Computed density of states near the Fermi level and lattice parameter a: crystals of space group P3m1 that contain tellurium

The table lists density of states near the Fermi level and lattice parameter a for 10 crystals of space group P3m1 that contain tellurium, calculated with rev-vdW-DF2 in VASP.

| crystal | DOS within 0.2 eV of the Fermi level (states/eV per atom) | a (Å) |
|---|---|---|
| Hf2SnTeS5 | 0.2 | 3.68 |
| HfTeO | 0.3 | 3.57 |
| Hf2TeSe2S | 0.4 | 3.65 |
| WSnTe3Se | 0.4 | 3.61 |
| PtWTe2S2 | 0.5 | 3.50 |
| ReWTeSe3 | 0.5 | 3.41 |
| Sn2Te3Se | 0.6 | 4.08 |
| HgGe2SnTe5 | 0.6 | 4.29 |
| TaMoTe2S2 | 0.6 | 3.42 |
| CuGe2SnTe5 | 0.6 | 4.15 |

Lattice parameter a ranges from 3.41 Å for ReWTeSe3 to 4.29 Å for HgGe2SnTe5. No clear trend links the density of states near the Fermi level to the lattice parameter a in these crystals. 5 crystals here contain tin. Their lattice parameter a averages 3.96 Å, against 3.51 Å for the others.